### Table of lattice parameter a, Fermi velocity and density of states near the Fermi level for crystals of space group F-43m that contain silver

Calculated values of the lattice parameter a, Fermi velocity and density of states near the Fermi level follow for 10 crystals of space group F-43m that contain silver. The method is rev-vdW-DF2, and the program is CP2K 2026.2.

\begin{tabular}{lrrr}
\hline
crystal & a (Å) & mean Fermi velocity (×10⁵ m/s) & DOS within 0.2 eV of the Fermi level (states/eV per atom) \\
\hline
Sc2AlAg & 6.7844 & 1.5 & 1.44 \\
Zn2AlAg & 6.3888 & 12.6 & 0.38 \\
Li2CdAg & 6.5599 & 9.1 & 0.37 \\
Cu2AgSb & 6.5359 & 6.4 & 0.34 \\
Li2AlAg & 6.3001 & 9.9 & 0.33 \\
Li2InAg & 6.5856 & 10.3 & 0.33 \\
Li2AgSn & 6.6212 & 9.8 & 0.28 \\
InCu2Ag & 6.3568 & 12.8 & 0.27 \\
AlCu2Ag & 6.0968 & 12.5 & 0.27 \\
Cu2AgSn & 6.4565 & 11.2 & 0.23 \\
\hline
\end{tabular}

The Fermi velocity tends to fall as the lattice parameter a rises. An exception: Zn2AlAg, with a larger lattice parameter a than Li2AlAg (6.3888 Å against 6.3001 Å), has a Fermi velocity of 12.6 ×10⁵ m/s, which is higher than the 9.9 ×10⁵ m/s of Li2AlAg.

In the table, Sc2AlAg has the largest lattice parameter a, at 6.7844 Å, and AlCu2Ag has the smallest lattice parameter a, at 6.0968 Å. The 4 crystals that contain copper have a mean lattice parameter a of 6.3615 Å. The others have a mean of 6.5400 Å.